### Table of net spin moment per atom and Fermi velocity for crystals that contain europium

This table holds calculated net spin moment per atom and Fermi velocity for 7 crystals that contain europium. The method is LDA, and the program is PySCF 2.15.1. The crystal structures were relaxed beforehand with PBE, a different method from the one used here. The mean atomic mass is read off the formula. It is not an output of the calculations.

<table>
<tr><th>crystal</th><th>mean atomic mass (u)</th><th>net moment per atom (μB)</th><th>mean Fermi velocity (×10⁵ m/s)</th></tr>
<tr><td>EuCu (CsCl type)</td><td>107.75</td><td>3.71</td><td>5.6</td></tr>
<tr><td>Eu2CdHg (Heusler)</td><td>154.23</td><td>3.61</td><td>4.9</td></tr>
<tr><td>EuMg (CsCl type)</td><td>88.13</td><td>3.62</td><td>4.9</td></tr>
<tr><td>Eu2HgBi (Heusler)</td><td>178.37</td><td>3.69</td><td>4.8</td></tr>
<tr><td>Eu2InHg (Heusler)</td><td>154.83</td><td>3.61</td><td>4.7</td></tr>
<tr><td>Eu2AlHg (Heusler)</td><td>132.87</td><td>3.61</td><td>4.4</td></tr>
<tr><td>EuO (rock salt)</td><td>83.98</td><td>3.50</td><td>1.7</td></tr>
</table>

- Crystals with a higher Fermi velocity mostly have a larger net spin moment per atom too.
- Eu2CdHg and Eu2HgBi go against this. Eu2CdHg has the higher Fermi velocity, 4.9 ×10⁵ m/s to 4.8 ×10⁵ m/s, while its net spin moment per atom of 3.61 μB is smaller than the 3.69 μB of Eu2HgBi.
- The Fermi velocity ranges from 1.7 ×10⁵ m/s for EuO up to 5.6 ×10⁵ m/s for EuCu.